### Crystals of space group P3m1: calculated volume per atom, elastic constant C44, density and elastic constant C33

All entries in the table below, the volume per atom, elastic constant C44, density and elastic constant C33 of 14 crystals of space group P3m1, are results of calculations with r2SCAN performed in the unnamed code.

```
crystal    volume per atom (Å³)  C44 (GPa)  density (g/cm³)  C33 (GPa)
CdHg2Te3                  35.46         12            6.996       65.2
MgHgTeSe                  30.99         12            5.779       67.9
Zn5HgTe5S                 28.11         19            5.895      102.8
Ga4SbAs2P                 23.57         36            5.121      156.1
AlGa5SbP5                 21.62         40            4.174      183.6
MgZn3O4                   11.81         42            4.999      201.3
TiAlCu                    14.64         47            5.231      251.4
TiCrSiC3                  11.54          9            3.932      325.3
ZrSiC2                    13.34          5            4.459      344.1
ZrWN                      13.95        109           11.473      437.3
TiWN                      12.09        124           11.251      463.5
HfWN                      13.58        128           15.339      468.6
Ta2NbVC2                  13.17        105           11.130      474.3
TiNb2MoN4                 10.36        218            7.729      769.3
```

Of the crystals in the table, TiNb2MoN4 has the highest elastic constant C33, at 769.3 GPa, and CdHg2Te3 the lowest, at 65.2 GPa. On the whole, the elastic constant C33 is lower in crystals whose volume per atom is larger, although not in every case. One exception is ZrWN: its volume per atom of 13.95 Å³ is larger than that of MgZn3O4 (11.81 Å³), but its elastic constant C33, 437.3 GPa, is higher than the 201.3 GPa of MgZn3O4. The same kind of deviation appears for HfWN relative to TiCrSiC3. Here HfWN has the larger volume per atom, 13.58 Å³ against 11.54 Å³, and yet an elastic constant C33 of 468.6 GPa, which is higher than the value of 325.3 GPa for TiCrSiC3. If we separate out the 4 crystals that contain nitrogen, their mean elastic constant C33 comes to 534.7 GPa, while the rest average 217.2 GPa. Along TiWN 463.5 GPa, ZrWN 437.3 GPa, HfWN 468.6 GPa, in which one element descends its group of the periodic table, the elastic constant C33 moves up and down rather than in one direction. A word of caution is in order. Such calculations do not establish that all of these crystals can be made, and some exist only on paper.